We calculated the formation energy and Fermi velocity of 7 crystals that contain copper with PBEsol, using Quantum ESPRESSO 7.5. The table shows the results. The mean atomic mass was not calculated with the method above. It follows from the chemical formula.

| crystal | structure | formation energy (eV/atom) | mean atomic mass (u) | mean Fermi velocity (×10⁵ m/s) |
|---|---|---|---|---|
| Cu3Si | Fm-3m | -0.0536 | 55 | 11.0 |
| CuAg | P3m1 | 0.1065 | 86 | 11.1 |
| AlNiCuAg | P4mm | -0.1879 | 64 | 7.0 |
| AlCu2Ag | R3m | 0.0176 | 65 | 8.3 |
| TaAl2Cu | I-4m2 | -0.0996 | 75 | 3.6 |
| Cu3Pt | P4/mmm | -0.0767 | 96 | 8.0 |
| TiCuAgRu | P4mm | -0.1234 | 80 | 3.8 |

- CuAg has the highest Fermi velocity in the table, 11.1 ×10⁵ m/s, and TaAl2Cu has the lowest, 3.6 ×10⁵ m/s.
- The Fermi velocity and the formation energy tend to rise together: a higher Fermi velocity usually goes with a higher formation energy.
- The tendency does not hold for AlNiCuAg and TaAl2Cu. Although the Fermi velocity of AlNiCuAg is higher (7.0 ×10⁵ m/s against 3.6 ×10⁵ m/s), its formation energy is lower (-0.1879 eV/atom against -0.0996 eV/atom).
- Although Cu3Si and CuAg are close in Fermi velocity (11.0 ×10⁵ m/s against 11.1 ×10⁵ m/s), their formation energies are clearly apart: -0.0536 eV/atom for Cu3Si and 0.1065 eV/atom for CuAg.